## Table of mean nearest-neighbour distance and formation energy for crystals that contain indium

For 10 crystals that contain indium, I ran PET-MAD-S 1.6+D3(BJ) calculations in UPET and collected the mean nearest-neighbour distance and formation energy in the table below.

\begin{tabular}{lrr}
\hline
crystal & mean nearest-neighbour distance (Å) & formation energy (eV/atom) \\
\hline
In3SbAsP (Pm) & 2.609 & -0.28 \\
GaIn2As3 (Imm2) & 2.507 & -0.38 \\
In6SbAsP4 (Pm) & 2.569 & -0.31 \\
Ga2InSb3 (P3m1) & 2.680 & -0.18 \\
AlIn4Sb5 (Imm2) & 2.750 & -0.21 \\
ScGaInN3 (Imm2) & 2.153 & -0.81 \\
ZnIn2S4 (R3m) & 2.434 & -0.85 \\
Al2Ga2InP5 (Cm) & 2.368 & -0.56 \\
Al2InSb3 (I-4m2) & 2.689 & -0.21 \\
GaIn3N4 (P3m1) & 2.068 & -0.25 \\
\hline
\end{tabular}

There is a tendency for the mean nearest-neighbour distance to be larger where the formation energy is higher. GaIn3N4 and GaIn2As3 go against this: the formation energy of GaIn3N4 is higher (-0.25 eV/atom against -0.38 eV/atom), yet its mean nearest-neighbour distance is smaller (2.068 Å against 2.507 Å). GaIn3N4 sits at the low end with a mean nearest-neighbour distance of 2.068 Å, and AlIn4Sb5 at the high end with 2.750 Å.